The 9 crystals that contain gadolinium considered here were each calculated with HSE06, using the unnamed code, and their volume per atom, band gap, net spin moment per atom and density are collected in the table.

| crystal | structure | volume per atom (Å³) | band gap (eV) | net moment per atom (μB) | density (g/cm³) |
|---|---|---|---|---|---|
| Gd2C | R-3m | 23.95 | 0.0 | 5.1 | 7.54 |
| Gd2BiO2 | I4/mmm | 20.91 | 0.0 | 2.8 | 8.82 |
| Gd4BiSbC4 | P4/mmm | 20.69 | 0.0 | 2.8 | 8.09 |
| Gd4BiSbO4 | P4/mmm | 20.64 | 0.0 | 2.8 | 8.24 |
| Gd3GaO6 | Cm | 15.51 | 4.2 | 2.1 | 6.82 |
| GdScO3 | Pnma | 12.49 | 6.1 | 1.4 | 6.65 |
| Gd3YSc4O12 | Pm | 12.42 | 6.2 | 1.1 | 6.23 |
| GdYSc2O6 | Pmn2_1 | 12.35 | 6.2 | 0.7 | 5.81 |
| GdY3Sc4O12 | Pm | 12.27 | 6.3 | 0.3 | 5.38 |

With a density of 8.82 g/cm³, Gd2BiO2 stands at the top of the set. GdY3Sc4O12 stands at the bottom, with 5.38 g/cm³. The data suggest an inverse tendency: where the density is higher, the band gap is usually smaller. Crystals that contain bismuth, 3 in number, show a mean density of 8.38 g/cm³, while the others show 6.41 g/cm³.